The table below lists the effective hole mass, lattice parameter b and lattice parameter c of 7 crystals of space group P1 that contain sulfur, calculated with PBE in GPAW.

```
crystal      hole mass (mₑ)  b (Å)  c (Å)
Cs2Ga2Te3S             1.33   7.77   7.88
Cs2Ga2TeS3             1.58   7.44   7.62
NaAg3Ge2S6             1.51   7.08   7.10
AlGaIn2SeS5            0.68   6.45   6.87
Ga2Se2S                0.39   6.72   6.75
Ga4SeS5                0.56   6.58   6.62
LiCuAgTeS3I            0.67   5.87   5.90
```

In general, where the lattice parameter c is larger, the effective hole mass is larger too, with some exceptions. It does not hold for Ga2Se2S and LiCuAgTeS3I. Here the crystal with the larger lattice parameter c, Ga2Se2S (6.75 Å against 5.90 Å), is also the one whose effective hole mass is smaller (0.39 mₑ against 0.67 mₑ). Cs2Ga2TeS3 has the largest effective hole mass in the table, at 1.58 mₑ, and Ga2Se2S the smallest, at 0.39 mₑ. For the 3 crystals that contain selenium, the mean effective hole mass is 0.54 mₑ, while the other crystals average 1.27 mₑ.